### Computed refractive index and band gap for crystals that contain phosphorus

The values below are calculated with PBE in Quantum ESPRESSO and cover the refractive index and band gap of 9 crystals that contain phosphorus. The structures come from a prior relaxation with PBEsol. The mean atomic mass follows from the formula alone and is not a result of the calculations.

```
crystal	structure	long-wavelength refractive index	mean atomic mass (u)	band gap (eV)
AlPO4	I-4	1.466	20.33	5.77
Na3PS4	I-43m	2.071	28.52	2.22
Sr3PCl3	Pm-3m	2.071	57.17	1.58
Mg3PCl3	Pm-3m	2.130	30.03	2.36
Al6P5N	P31m	2.872	27.56	1.51
Al5AsP4	I-4	2.895	33.37	1.55
Al4As3P	P-43m	3.009	45.46	1.34
BP	zinc blende	3.019	20.89	1.23
AlBPN	I2_12_12_1	3.305	20.69	0.64
```

A higher refractive index largely goes together with a smaller band gap, though not for every pair of crystals. Mg3PCl3 departs from this trend: its refractive index is higher than that of Sr3PCl3 (2.130 against 2.071), yet its band gap is larger (2.36 eV against 1.58 eV).